## Volume per atom, density and band gap of crystals that contain strontium

For 8 crystals that contain strontium, the table gives the volume per atom, density and band gap. These values come from calculations with PBE+D4, carried out in CP2K.

| crystal | structure | volume per atom (Å³) | density (g/cm³) | band gap (eV) |
|---|---|---|---|---|
| Ba2SrCl6 | P-62m | 28.2 | 3.8 | 4.516 |
| SrO | rock salt | 17.6 | 4.9 | 3.403 |
| SrO | NiAs type | 17.3 | 5.0 | 3.025 |
| SrCu2O2 | I4_1/amd | 14.9 | 5.5 | 1.736 |
| SrZnNF | P4/nmm | 14.4 | 5.3 | 1.274 |
| K5Sr2Sb3 | I4/mmm | 42.0 | 2.9 | 0.525 |
| BaSr | CsCl type | 59.9 | 3.1 | 0.000 |
| SrZnSbF | P4/nmm | 21.9 | 5.6 | 0.000 |

No crystal in the table exceeds SrZnSbF in density, which reaches 5.6 g/cm³ there, and none falls below K5Sr2Sb3, at 2.9 g/cm³. There is an inverse tendency here: a larger volume per atom usually comes with a lower density. SrZnSbF does not fit this tendency: its volume per atom is larger than that of SrO (NiAs type) (21.9 Å³ against 17.3 Å³), yet its density is higher (5.6 g/cm³ against 5.0 g/cm³). Density is the mean atomic mass over the volume per atom. For SrZnSbF the volume per atom is larger than for SrO (NiAs type), but the mean atomic mass is larger still, 73.4 u against 51.8 u, and so SrZnSbF ends up denser. Averaged over the 3 crystals that contain oxygen, the density comes to 5.1 g/cm³. For the remaining crystals the mean is 4.1 g/cm³.